Calculated volume per atom, elastic constant C11 and bulk modulus of crystals that contain cadmium

We calculated the volume per atom, elastic constant C11 and bulk modulus for 14 crystals that contain cadmium and collected the results in the table below. The method was PBEsol, and the program was VASP.

```
crystal,volume per atom (Å³),C11 (GPa),bulk modulus (GPa)
MgCdHgSe3 (P3m1),27.8,76.00,50
AlCd2CuTe4 (I-42m),30.4,63.56,48
Mg2ZnCdSe4 (P3m1),25.7,74.69,52
Li2TlCd (F-43m),19.1,46.16,38
CaCd3 (Cu3Au type),23.6,60.33,45
CdGeN2 (R3m),13.5,174.39,130
CdNi3C (Pm-3m),11.1,354.01,211
CaCd2Sb2 (P-3m1),27.9,83.11,45
SrCd2SbP (P3m1),26.4,92.69,50
CdAg2S2 (P-3m1),19.2,91.67,82
MgCd2AsP (P3m1),20.9,105.47,64
ZrCdAg2 (Heusler),18.4,135.24,119
GaCdAsSe (R3m),25.2,96.03,59
Mg3Cd3Te5Se (P3m1),32.7,57.76,40
```

Of all the crystals, CdNi3C had the highest bulk modulus (211 GPa), while Li2TlCd had the lowest (38 GPa). Next we compared the elastic constant C11 with the bulk modulus. Crystals with a higher elastic constant C11 mostly had a higher bulk modulus as well, though not in every case. The trend did not hold for every pair. CaCd2Sb2 had the higher elastic constant C11 (83.11 GPa against 74.69 GPa), yet its bulk modulus (45 GPa) was lower than that of Mg2ZnCdSe4 (52 GPa). GaCdAsSe was also an exception: its elastic constant C11 was higher than that of CdAg2S2 (96.03 GPa against 91.67 GPa), yet its bulk modulus was lower (59 GPa against 82 GPa).